Data on crystals of space group R3 that contain oxygen: density, formation energy and mean nearest-neighbour distance

Calculated with MACE-MPA-0+D3(BJ) in MACE, the density, formation energy and mean nearest-neighbour distance of 12 crystals of space group R3 that contain oxygen are set out below. The mean atomic mass is not a calculated result but follows from the formula.

| crystal | mean atomic mass (u) | density (g/cm³) | formation energy (eV/atom) | mean nearest-neighbour distance (Å) |
|---|---|---|---|---|
| Sc4Al2GaInO12 | 30.52 | 4.7 | -3.139 | 1.96 |
| MgHf2ZnO6 | 54.27 | 7.8 | -3.107 | 2.04 |
| GdAl2GaO6 | 37.69 | 6.2 | -2.985 | 1.94 |
| Al3GaO6 | 24.67 | 4.6 | -2.964 | 1.87 |
| Lu2InSbO6 | 68.25 | 8.3 | -2.704 | 2.17 |
| AlInO3 | 37.96 | 5.8 | -2.395 | 1.95 |
| AlGa3O6 | 33.21 | 5.8 | -2.373 | 1.91 |
| Mg2GeSnO6 | 33.59 | 5.3 | -2.320 | 1.96 |
| Ga3InO6 | 42.00 | 6.6 | -1.991 | 1.96 |
| ZrPbBi2O6 | 81.24 | 8.4 | -1.981 | 2.21 |
| Cd2GeSnO6 | 51.22 | 7.4 | -1.613 | 1.99 |
| SnPbBi2O6 | 83.99 | 8.8 | -1.498 | 2.20 |

Of the crystals listed, SnPbBi2O6 has the highest density (8.8 g/cm³) and Al3GaO6 the lowest density (4.6 g/cm³). There is a general tendency for a higher density to be accompanied by a higher mean atomic mass. The tendency does not hold for GdAl2GaO6 and AlInO3. Here the crystal with the higher density, GdAl2GaO6 (6.2 g/cm³ against 5.8 g/cm³), has the lower mean atomic mass (37.69 u against 37.96 u). The lower density of AlInO3 compared with GdAl2GaO6, despite its heavier atoms, comes from its larger volume per atom, 10.92 Å³ as opposed to 10.14 Å³. Density is mean atomic mass over volume per atom.